Calculated minimum direct gap and mean nearest-neighbour distance for crystals that contain beryllium

Below, minimum direct gap and mean nearest-neighbour distance for 7 crystals that contain beryllium. All of it was calculated in VASP 6.6.1 at the PBE+D3(BJ) level.

<table>
<tr><th>crystal</th><th>structure</th><th>minimum direct gap (eV)</th><th>mean nearest-neighbour distance (Å)</th></tr>
<tr><td>BeSO4</td><td>F-43m</td><td>6.1</td><td>1.486</td></tr>
<tr><td>MgBe3O4</td><td>I-42m</td><td>5.9</td><td>1.695</td></tr>
<tr><td>ZnBe3O4</td><td>I-42m</td><td>4.4</td><td>1.697</td></tr>
<tr><td>Be3HgO4</td><td>I-42m</td><td>1.8</td><td>1.755</td></tr>
<tr><td>BeBrF</td><td>Ima2</td><td>5.5</td><td>1.779</td></tr>
<tr><td>BeTe</td><td>zinc blende</td><td>3.6</td><td>2.419</td></tr>
<tr><td>BeCl2</td><td>fluorite</td><td>2.0</td><td>2.568</td></tr>
</table>

BeSO4 has the largest minimum direct gap in the table, 6.1 eV, while Be3HgO4 has the smallest, 1.8 eV. Crystals with a larger minimum direct gap tend to have a smaller mean nearest-neighbour distance, though not in every case. The trend fails for BeTe and Be3HgO4. BeTe leads in minimum direct gap, 3.6 eV to 1.8 eV, and yet its mean nearest-neighbour distance of 2.419 Å is larger than the 1.755 Å of Be3HgO4.